## Results for crystals of space group R3 that contain oxygen: minimum direct gaps

For 7 crystals of space group R3 that contain oxygen, minimum direct gaps were calculated with r2SCAN in GPAW and are given in the table. The crystal structures had been relaxed with PBE beforehand. The mean atomic mass was not calculated but followed from the formula.

\begin{tabular}{lrr}
\hline
crystal & mean atomic mass (u) & minimum direct gap (eV) \\
\hline
Sc2AlGaO6 & 28.3 & 5.16 \\
CaSc2SnO6 & 34.5 & 4.14 \\
ScAlGaInO6 & 35.2 & 3.61 \\
LuAl2GaO6 & 39.5 & 4.42 \\
Na2TaNbO6 & 41.6 & 3.14 \\
AlIn3O6 & 46.7 & 2.26 \\
LuAlBi2O6 & 71.6 & 3.59 \\
\hline
\end{tabular}

A tendency showed between minimum direct gap and mean atomic mass: as one rose, the other mostly fell. The comparison of LuAl2GaO6 with CaSc2SnO6 ran the other way. With 4.42 eV against 4.14 eV, LuAl2GaO6 had the larger minimum direct gap, yet its mean atomic mass of 39.5 u was higher than the 34.5 u of CaSc2SnO6.